**Films with (001) faces: mean nearest-neighbour distance and work function**

The table below lists the mean nearest-neighbour distance and work function of 9 films with (001) faces, all calculated with PBEsol in the unnamed plane-wave code.

| crystal | crystal structure | film | mean nearest-neighbour distance (Å) | work function (eV) |
|---|---|---|---|---|
| SnBi(001) | – | 10 Å, Sn at the surface | 3.0763 | 4.1 |
| Ag(001) | – | 10 Å, Ag at the surface | 2.8417 | 4.3 |
| TiSi2(001) | Fddd | 17.0 Å | 2.5109 | 3.7 |
| Ga4Ru3(001) | C2/m | 4.8 Å | 2.4874 | 4.3 |
| AlCo(001) | – | 12 Å, Al at the surface | 2.4446 | 4.4 |
| Co2Cu(001) | P2/m | 12.1 Å | 2.4034 | 5.1 |
| Co3TeSe3(001) | – | 11 Å, Te at the surface | 2.3034 | 4.6 |
| NiSi(001) | Pnma | 8.3 Å | 2.2513 | 4.5 |
| Co3Se3S(001) | – | 11 Å, S at the surface | 2.2107 | 5.3 |

Sorted from the largest mean nearest-neighbour distance to the smallest mean nearest-neighbour distance, the list starts with SnBi(001) at 3.0763 Å and ends with Co3Se3S(001) at 2.2107 Å. Crystals with a larger work function tend to have a smaller mean nearest-neighbour distance, though this is not a strict rule. The tendency does not hold for Co2Cu(001) and NiSi(001). The work function of Co2Cu(001) is larger, 5.1 eV compared with 4.5 eV, but its mean nearest-neighbour distance, 2.4034 Å, is larger than that of NiSi(001), 2.2513 Å.